The formation energy, lattice parameter b and mean nearest-neighbour distance of 11 crystals of space group Immm that contain nitrogen follow. They were calculated with SIESTA 5.4.2, using PBEsol.

| crystal | formation energy (eV/atom) | b (Å) | mean nearest-neighbour distance (Å) |
|---|---|---|---|
| TaNb2N3 | -1.3582 | 4.39 | 2.1746 |
| Cr3CN2 | -0.4723 | 4.03 | 1.9970 |
| ZrV4N5 | -1.4939 | 4.22 | 2.0377 |
| InBi2N3 | 0.3636 | 5.05 | 2.4013 |
| Sc3In2N5 | -1.3914 | 4.58 | 2.2450 |
| ZrTi4N5 | -2.1418 | 4.31 | 2.1141 |
| YSc2N3 | -2.2416 | 4.63 | 2.2571 |
| Ti3CN2 | -1.8120 | 4.24 | 2.1150 |
| Hf3CN2 | -1.8493 | 4.53 | 2.2616 |
| Y2InN3 | -1.3928 | 4.84 | 2.3900 |
| ZrHf4N5 | -2.1627 | 4.52 | 2.2450 |

Of all entries, InBi2N3 has the largest mean nearest-neighbour distance: 2.4013 Å. At the other end is Cr3CN2, with 1.9970 Å. The mean nearest-neighbour distance and the lattice parameter b tend to rise together. A larger mean nearest-neighbour distance usually comes with a larger lattice parameter b. An exception: Ti3CN2 has a larger mean nearest-neighbour distance than ZrTi4N5 (2.1150 Å against 2.1141 Å). Its lattice parameter b is smaller all the same (4.24 Å against 4.31 Å).